# Calculated elastic constant C13, minimum optical phonon frequency, bulk modulus and density for crystals that contain oxygen

The table holds calculated elastic constant C13, minimum optical phonon frequency, bulk modulus and density for 19 crystals that contain oxygen. All runs used SevenNet-l3i5+D3(BJ) in SevenNet 0.13.0.

<table>
<tr><th>crystal</th><th>structure</th><th>C13 (GPa)</th><th>min. optical phonon at Γ (cm⁻¹)</th><th>bulk modulus (GPa)</th><th>density (g/cm³)</th></tr>
<tr><td>AlAsO3</td><td>R3m</td><td>40.7</td><td>249.49</td><td>117.20</td><td>4.409</td></tr>
<tr><td>ScAlO3</td><td>R3c</td><td>112.1</td><td>235.16</td><td>193.76</td><td>4.051</td></tr>
<tr><td>Y2ScInO6</td><td>R3</td><td>99.5</td><td>146.66</td><td>148.62</td><td>5.384</td></tr>
<tr><td>ScInO3</td><td>R-3</td><td>113.3</td><td>135.36</td><td>165.85</td><td>5.575</td></tr>
<tr><td>Ga3SbO6</td><td>R3</td><td>92.4</td><td>122.31</td><td>155.32</td><td>6.428</td></tr>
<tr><td>LuAl3O6</td><td>R-3</td><td>104.0</td><td>109.49</td><td>200.45</td><td>6.022</td></tr>
<tr><td>Zn4SiGeO8</td><td>I-4</td><td>109.4</td><td>92.92</td><td>124.77</td><td>4.865</td></tr>
<tr><td>Sc3SbO6</td><td>R3</td><td>75.5</td><td>89.53</td><td>121.17</td><td>4.704</td></tr>
<tr><td>BaSrSO</td><td>R3m</td><td>38.6</td><td>83.14</td><td>57.23</td><td>4.744</td></tr>
<tr><td>Sr3TaAl3Si2O14</td><td>P321</td><td>76.2</td><td>80.47</td><td>103.50</td><td>4.516</td></tr>
<tr><td>HfZn2SiO6</td><td>R3</td><td>145.5</td><td>78.56</td><td>217.76</td><td>7.139</td></tr>
<tr><td>Zn4SiSnO8</td><td>I-4</td><td>96.3</td><td>77.03</td><td>108.84</td><td>5.038</td></tr>
<tr><td>ScInCdO4</td><td>R3m</td><td>91.7</td><td>56.24</td><td>137.66</td><td>5.713</td></tr>
<tr><td>LaBiTe2O</td><td>P4/nmm</td><td>33.7</td><td>16.97</td><td>52.39</td><td>7.277</td></tr>
<tr><td>RbNaTa2O6</td><td>P4/mmm</td><td>73.3</td><td>-53.53</td><td>192.00</td><td>7.314</td></tr>
<tr><td>Ca2TiSiO6</td><td>P4/mmm</td><td>152.6</td><td>-55.11</td><td>212.36</td><td>4.019</td></tr>
<tr><td>La2ScAlO6</td><td>P4/mmm</td><td>121.5</td><td>-101.27</td><td>184.75</td><td>6.139</td></tr>
<tr><td>NaYSn2O6</td><td>P4/mmm</td><td>93.1</td><td>-117.81</td><td>159.73</td><td>5.685</td></tr>
<tr><td>BaCaHf2O6</td><td>P4/mmm</td><td>76.8</td><td>-121.44</td><td>166.92</td><td>7.424</td></tr>
</table>

The bulk modulus and the elastic constant C13 tend to rise together in this table. RbNaTa2O6 and Zn4SiGeO8 do not fit the tendency. With 192.00 GPa against 124.77 GPa, RbNaTa2O6 has the higher bulk modulus, while its elastic constant C13 of 73.3 GPa is lower than the 109.4 GPa of Zn4SiGeO8. For the 5 entries that contain silicon, the mean elastic constant C13 comes to 116.0 GPa. For the others it is 83.3 GPa. For elastic constant C13, the range runs from 33.7 GPa for LaBiTe2O up to 152.6 GPa for Ca2TiSiO6. A negative phonon frequency in the table denotes an imaginary one. It indicates that the structure, in this form, is not stable.